# Volume per atom, density and minimum direct gap for a set of crystals of three elements

Below are volume per atom, density and minimum direct gap for 13 crystals of three elements, as obtained from calculations with PBEsol in Quantum ESPRESSO.

| crystal | volume per atom (Å³) | density (g/cm³) | minimum direct gap (eV) |
|---|---|---|---|
| Rb4HCl3 (P4/mmm) | 33.56 | 2.778 | 3.449 |
| Si3GeC4 (P3m1) | 10.71 | 3.970 | 3.198 |
| Zr2N2O (I4/mmm) | 17.52 | 4.292 | 1.875 |
| Sc3AlN4 (R-3m) | 10.44 | 4.333 | 1.429 |
| Al2InAs3 (P3m1) | 24.57 | 4.434 | 0.768 |
| TaNbO5 (Pmc2_1) | 17.19 | 4.883 | 2.711 |
| SiGeO4 (C2/m) | 8.64 | 5.276 | 2.956 |
| Zr3TiO8 (Amm2) | 10.78 | 5.769 | 2.868 |
| Zr3HfSe8 (C2/c) | 23.11 | 6.490 | 0.545 |
| ZnSnO3 (I4/mcm) | 11.77 | 6.551 | 0.615 |
| ScInN2 (Cmmm) | 11.84 | 6.582 | 1.204 |
| Cu3AgO2 (Cmce) | 13.79 | 6.634 | 0.543 |
| Ba2AuAs (Heusler) | 30.29 | 7.490 | 0.718 |

Ba2AuAs has the highest density, at 7.490 g/cm³. Rb4HCl3 has the lowest, at 2.778 g/cm³. The data show a tendency for density to decrease as minimum direct gap increases: entries with a larger minimum direct gap mostly have a lower density. Compared with Zr2N2O, SiGeO4 has a larger minimum direct gap (2.956 eV against 1.875 eV) but a higher density (5.276 g/cm³ against 4.292 g/cm³), contrary to the tendency.